## Survey of maximum gap near the Fermi level, outward shift of the neighbours and maximum shift of a host atom in point defects in crystals that contain phosphorus

For 11 point defects in crystals that contain phosphorus, the maximum gap near the Fermi level, outward shift of the neighbours and maximum shift of a host atom were calculated with PBE in VASP 6.6.1. The results follow.

| crystal | crystal structure | defect | max. gap near the Fermi level (eV) | mean outward shift of neighbours (Å) | max. shift of a host atom (Å) |
|---|---|---|---|---|---|
| Al2Ga4As3P3 | Cm | P vacancy (site 1 of 3), cell of 35 atoms | 0.359 | -0.193 | 0.576 |
| Al3GaP2N2 | Pm | P vacancy (next to 4 Al), cell of 31 atoms | 0.331 | -0.095 | 0.332 |
| Al2Ga2AsP3 | Pmm2 | Ga-on-Al antisite, cell of 32 atoms | 1.373 | 0.006 | 0.009 |
| Al5GaP6 | Cm | Ga-on-Al antisite (site 1 of 5), cell of 36 atoms | 1.813 | 0.005 | 0.011 |
| GaP | wurtzite | P vacancy, −1.5% biaxial strain in the (0001) plane, cell of 35 atoms | 0.578 | -0.136 | 0.382 |
| Ga6AsP5 | Pmm2 | As-on-P antisite (site 2 of 3), cell of 24 atoms | 1.228 | 0.064 | 0.070 |
| Ga4AsP3 | P-4m2 | P vacancy (site 2 of 2), cell of 31 atoms | 0.443 | -0.121 | 0.133 |
| AlP | zinc blende | Al-on-P antisite, cell of 32 atoms | 0.408 | 0.168 | 0.168 |
| AlGa2In3P6 | P3m1 | Ga-on-In antisite (site 3 of 3), cell of 36 atoms | 0.726 | -0.139 | 0.173 |
| AlGa2P3 | P3m1 | P vacancy (site 4 of 6), cell of 35 atoms | 0.640 | -0.191 | 0.196 |
| OsP2 | Pnnm | P vacancy, cell of 23 atoms | 0.518 | 0.167 | 0.317 |

Where the maximum gap near the Fermi level is larger, the maximum shift of a host atom is mostly smaller. The P vacancy in GaP and the Al-on-P antisite in AlP depart from this. The P vacancy in GaP has the larger maximum gap near the Fermi level (0.578 eV against 0.408 eV), yet its maximum shift of a host atom is larger (0.382 Å against 0.168 Å).